# Results for change in volume per atom, maximum gap near the Fermi level and distance to the site's neighbours of point defects in crystals that contain silicon

For 16 point defects in crystals that contain silicon, the change in volume per atom, maximum gap near the Fermi level and distance to the site's neighbours were calculated with HSE06 using the unnamed code, and the values are given below.

```json
[
  {"crystal": "CdSiP2", "crystal structure": "I-42d", "defect": "Fe-doped, cell of 40 atoms", "change in volume (%)": -0.94, "max. gap near the Fermi level (eV)": 1.83, "mean distance to neighbours (Å)": 2.4413},
  {"crystal": "Cu2HgSiTe4", "crystal structure": "I-42m", "defect": "Ag-doped, cell of 40 atoms", "change in volume (%)": -0.65, "max. gap near the Fermi level (eV)": 0.91, "mean distance to neighbours (Å)": 2.7875},
  {"crystal": "BaSi2", "crystal structure": "Pnma", "defect": "3.12% Cl", "change in volume (%)": 0.24, "max. gap near the Fermi level (eV)": 0.74, "mean distance to neighbours (Å)": 3.1354},
  {"crystal": "AlSiP3", "crystal structure": "Pnma", "defect": "As-doped, cell of 40 atoms", "change in volume (%)": 0.47, "max. gap near the Fermi level (eV)": 0.82, "mean distance to neighbours (Å)": 2.3478},
  {"crystal": "Cu2SiS3", "crystal structure": "Cc", "defect": "12.5% V", "change in volume (%)": 0.49, "max. gap near the Fermi level (eV)": 0.94, "mean distance to neighbours (Å)": 2.2469},
  {"crystal": "SiB3", "crystal structure": "Imma", "defect": "S-doped, cell of 32 atoms", "change in volume (%)": 0.84, "max. gap near the Fermi level (eV)": 1.27, "mean distance to neighbours (Å)": 1.9051},
  {"crystal": "Si2N2O", "crystal structure": "Cmc2_1", "defect": "Se-doped, cell of 60 atoms", "change in volume (%)": 1.09, "max. gap near the Fermi level (eV)": 5.97, "mean distance to neighbours (Å)": 2.2120},
  {"crystal": "SiC", "crystal structure": "P6_3mc", "defect": "3.12% Sn", "change in volume (%)": 1.49, "max. gap near the Fermi level (eV)": 2.51, "mean distance to neighbours (Å)": 2.0670},
  {"crystal": "SiN2", "crystal structure": "Pa-3", "defect": "Rh-doped, cell of 48 atoms", "change in volume (%)": 1.73, "max. gap near the Fermi level (eV)": 3.86, "mean distance to neighbours (Å)": 1.9824},
  {"crystal": "Ag2SiTe3", "crystal structure": "Cmc2_1", "defect": "Pb-doped, cell of 36 atoms", "change in volume (%)": 1.87, "max. gap near the Fermi level (eV)": 0.68, "mean distance to neighbours (Å)": 3.1559},
  {"crystal": "In2Si2O7", "crystal structure": "C2/m", "defect": "Bi-doped, cell of 33 atoms", "change in volume (%)": 1.99, "max. gap near the Fermi level (eV)": 4.44, "mean distance to neighbours (Å)": 2.3606},
  {"crystal": "Si3N4", "crystal structure": "P31c", "defect": "Pd-doped, cell of 28 atoms", "change in volume (%)": 2.55, "max. gap near the Fermi level (eV)": 2.37, "mean distance to neighbours (Å)": 1.9695},
  {"crystal": "SiO2", "crystal structure": "rutile", "defect": "6.25% Se", "change in volume (%)": 2.79, "max. gap near the Fermi level (eV)": 5.09, "mean distance to neighbours (Å)": 1.9466},
  {"crystal": "Ca3SiO", "crystal structure": "Imma", "defect": "8.33% S", "change in volume (%)": 2.89, "max. gap near the Fermi level (eV)": 0.73, "mean distance to neighbours (Å)": 2.5813},
  {"crystal": "BaCuSi2P3", "crystal structure": "P2_1/m", "defect": "Pb-doped, cell of 28 atoms", "change in volume (%)": 3.76, "max. gap near the Fermi level (eV)": 1.08, "mean distance to neighbours (Å)": 2.6119},
  {"crystal": "Sr3SiO", "crystal structure": "Pnma", "defect": "P-doped, cell of 40 atoms", "change in volume (%)": 4.74, "max. gap near the Fermi level (eV)": 0.92, "mean distance to neighbours (Å)": 2.7997}
]
```

Crystals with a larger distance to the site's neighbours tend to have a smaller maximum gap near the Fermi level. One exception is given by Se-doped Si2N2O, whose distance to the site's neighbours (2.2120 Å) is larger than that of S-doped SiB3 (1.9051 Å) while its maximum gap near the Fermi level (5.97 eV) is larger than that of S-doped SiB3 (1.27 eV). Pb-doped BaCuSi2P3 and As-doped AlSiP3 also depart from the tendency. Although a larger distance to the site's neighbours is obtained for Pb-doped BaCuSi2P3 (2.6119 Å, compared with 2.3478 Å for As-doped AlSiP3), its maximum gap near the Fermi level of 1.08 eV is larger than the 0.82 eV found for As-doped AlSiP3. Among the crystals, 3 contain nitrogen. Their mean distance to the site's neighbours is 2.0546 Å, against 2.4913 Å for the remainder.